Calculated maximum atomic spin moment and maximum gap near the Fermi level of point defects in crystals that contain scandium

For each of 11 point defects in crystals that contain scandium, the table shows the maximum atomic spin moment and maximum gap near the Fermi level. These figures were computed with PBE, using Quantum ESPRESSO.

```
crystal    crystal structure                                                               defect  max. spin moment of an atom (μB)  max. gap near the Fermi level (eV)
ScInN2                  P3m1  C-doped, +3.6% biaxial strain in the (0001) plane, cell of 36 atoms                              0.42                                0.34
ScN                rock salt                                         Sc vacancy, cell of 31 atoms                              0.10                                0.40
ScGa2InO6              P-3m1                                            P-doped, cell of 30 atoms                              0.30                                0.42
Ba2ScTaO6               Amm2                                                              16.7% P                              0.39                                0.74
Sc6AlInN8               P2/m                           Sc vacancy (site 1 of 4), cell of 31 atoms                              0.09                                1.04
YScAl4N6                  Cm                                                              16.7% C                              0.41                                1.26
ScAlN2                  P3m1                  N vacancy (next to 3 Al and 1 Sc), cell of 35 atoms                              0.10                                1.42
ScAl2InN4                 Pm                                            C-doped, cell of 32 atoms                              0.32                                1.65
Sc2AlBiO6                 R3                           Sc vacancy (site 1 of 2), cell of 39 atoms                              0.06                                1.83
ScInSi2O7                 C2                                         Si vacancy, cell of 32 atoms                              0.67                                2.72
ScAlO3                    Cm                                                               25% Ti                              0.46                                3.09
```

The maximum gap near the Fermi level ranges from 0.34 eV for C-doped ScInN2 to 3.09 eV for ScAlO3 with 25% Ti. Knowing the maximum gap near the Fermi level of a crystal here says little about its maximum atomic spin moment.